# Computed minimum direct gap and formation energy across crystals that contain silicon

For 11 crystals that contain silicon, minimum direct gap and formation energy were calculated with CP2K at the PBE level, and the results are collected below. As for the mean atomic mass, it is given by the formula rather than computed.

| crystal | minimum direct gap (eV) | mean atomic mass (u) | formation energy (eV/atom) |
|---|---|---|---|
| SiPbC2 (P3m1) | 0.717 | 64.83 | 0.8997 |
| BaSr2MgSi2O8 (P-3m1) | 4.826 | 37.22 | -2.9580 |
| YNbSiGeO8 (I-4m2) | 2.884 | 34.21 | -2.5444 |
| BaSi2O5 (C2/m) | 4.033 | 34.19 | -2.5844 |
| Y2Si2O7 (P2_1/c) | 5.041 | 31.45 | -3.2621 |
| YNbSi2O8 (I-4) | 2.606 | 30.50 | -2.7940 |
| Si3Ge3N8 (Imm2) | 2.055 | 29.59 | -0.4042 |
| ZrTi2SiO8 (P-1) | 1.438 | 28.59 | -2.9143 |
| SiGeO4 (Imm2) | 3.761 | 27.45 | -2.0268 |
| ZrSi4C5 (Imm2) | 0.813 | 26.36 | -0.1295 |
| Ca3SiO5 (R3m) | 3.364 | 25.37 | -2.9870 |

With some exceptions, the crystals whose minimum direct gap is larger show a lower formation energy. Against this trend, SiGeO4 has a larger minimum direct gap than ZrTi2SiO8 (3.761 eV and 1.438 eV), but its formation energy of -2.0268 eV/atom is higher than the -2.9143 eV/atom of ZrTi2SiO8.

One more exception appears for BaSi2O5 and Ca3SiO5. Even though BaSi2O5 has the larger minimum direct gap, 4.033 eV versus 3.364 eV for Ca3SiO5, the formation energy of BaSi2O5 is higher, with -2.5844 eV/atom versus -2.9870 eV/atom. The 8 crystals that contain oxygen have a mean formation energy of -2.7589 eV/atom, and the others one of 0.1220 eV/atom. Among these crystals, SiPbC2 has the highest formation energy (0.8997 eV/atom) and Y2Si2O7 the lowest (-3.2621 eV/atom).